So what's in the table: 13 crystals of space group Cm that contain nitrogen, with formation energy and longitudinal speed of sound for each, worked out using PET-OMAD-S in UPET.

```
crystal        formation energy (eV/atom)  longitudinal speed of sound (km/s)
YAlInN3                             -0.94                               6.083
Al2In3SbN4                          -0.23                               5.469
Ga3InAsN3                           -0.12                               5.063
SiGe3Sn2N8                          -0.17                               7.782
YSc3GaInN6                          -1.30                               7.226
Al4Ga4P7N                           -0.45                               6.573
LuScIn2N4                           -0.82                               6.293
InTlN2                               0.40                               4.431
Al2In4PN5                           -0.32                               5.953
InAlN2                              -0.69                               6.872
Sc3AlGaN5                           -1.51                               9.009
Nb3V3CN5                            -1.14                               8.453
YSc2AlGaIn3N8                       -0.80                               6.953
```

- InTlN2 has the highest formation energy here, 0.40 eV/atom. At the other end is Sc3AlGaN5, with -1.51 eV/atom.
- Longitudinal speed of sound and formation energy mostly pull in opposite directions in this table.
- It doesn't hold for SiGe3Sn2N8 compared with YAlInN3. Its longitudinal speed of sound is higher (7.782 km/s against 6.083 km/s), yet its formation energy, at -0.17 eV/atom, is higher than that of YAlInN3, at -0.94 eV/atom.
- The 4 crystals that contain scandium have a mean formation energy of -1.11 eV/atom, the rest -0.41 eV/atom.